Calculated mean nearest-neighbour distance, elastic constant C11 and Debye temperature of crystals that contain rubidium

This table contains mean nearest-neighbour distance, elastic constant C11 and Debye temperature of 9 crystals that contain rubidium. The values come from PBEsol calculations run in VASP 6.6.1. Unlike the other columns, the mean atomic mass does not come from the calculations but from the formula.

| crystal | structure | mean nearest-neighbour distance (Å) | mean atomic mass (u) | C11 (GPa) | elastic Debye temperature (K) |
|---|---|---|---|---|---|
| Rb2KAu3Sb2 | R-3m | 3.0473 | 130.56 | 32 | 109.21 |
| RbKPtI6 | F-43m | 2.9479 | 120.12 | 18 | 103.08 |
| RbBiSe2 | R-3m | 3.0669 | 113.10 | 64 | 191.19 |
| RbGeI3 | cubic perovskite | 3.1442 | 107.76 | 50 | 157.68 |
| CsRbSnBr6 | F-43m | 2.8807 | 90.72 | 18 | 123.93 |
| RbInSe2 | R-3m | 2.9371 | 89.56 | 65 | 208.22 |
| Rb2HgO2 | I4/mmm | 2.2869 | 80.70 | 36 | 172.15 |
| RbGe2AsBr2 | P-6m2 | 2.9555 | 77.58 | 48 | 205.01 |
| Rb2NaInF6 | Fm-3m | 2.2979 | 42.27 | 80 | 301.41 |

Crystals with a higher Debye temperature tend to have a higher elastic constant C11 as well. Compared with Rb2KAu3Sb2, CsRbSnBr6 has a higher Debye temperature (123.93 K against 109.21 K) but a lower elastic constant C11 (18 GPa against 32 GPa), contrary to the tendency.